Crystals of the Cu3Au type, with calculated lattice parameter a and transverse speed of sound

Calculations with EAM in LAMMPS gave the lattice parameter a and transverse speed of sound of 14 crystals of the Cu3Au type, which are collected in the table. Unlike the other columns, the mean atomic mass was not calculated but derived from the formula.

| crystal | mean atomic mass (u) | a (Å) | transverse speed of sound (km/s) |
|---|---|---|---|
| MgZr3 | 74.49 | 4.4826 | 2.4 |
| Ag3Pb | 132.70 | 4.3309 | 1.3 |
| Ti3Ag | 62.87 | 4.1593 | 2.3 |
| AlAu3 | 154.47 | 4.0787 | 1.3 |
| Ag3Pd | 107.51 | 4.0283 | 1.8 |
| FeAg3 | 94.86 | 3.9999 | 2.2 |
| TiPt3 | 158.28 | 3.9570 | 1.7 |
| CoPd3 | 94.55 | 3.8223 | 2.4 |
| Al3Ni | 34.91 | 3.8015 | 4.0 |
| Co3Pd | 70.80 | 3.6611 | 2.5 |
| AlCu3 | 54.41 | 3.6324 | 2.7 |
| FeCu3 | 61.62 | 3.6269 | 2.2 |
| Co3Pt | 92.97 | 3.6201 | 2.0 |
| Co3Cu | 60.09 | 3.5613 | 2.6 |

In general, the transverse speed of sound is lower where the mean atomic mass is higher. One departure from this concerns MgZr3 and FeCu3. Although the mean atomic mass of MgZr3 is higher, at 74.49 u against 61.62 u, its transverse speed of sound is higher, at 2.4 km/s against 2.2 km/s.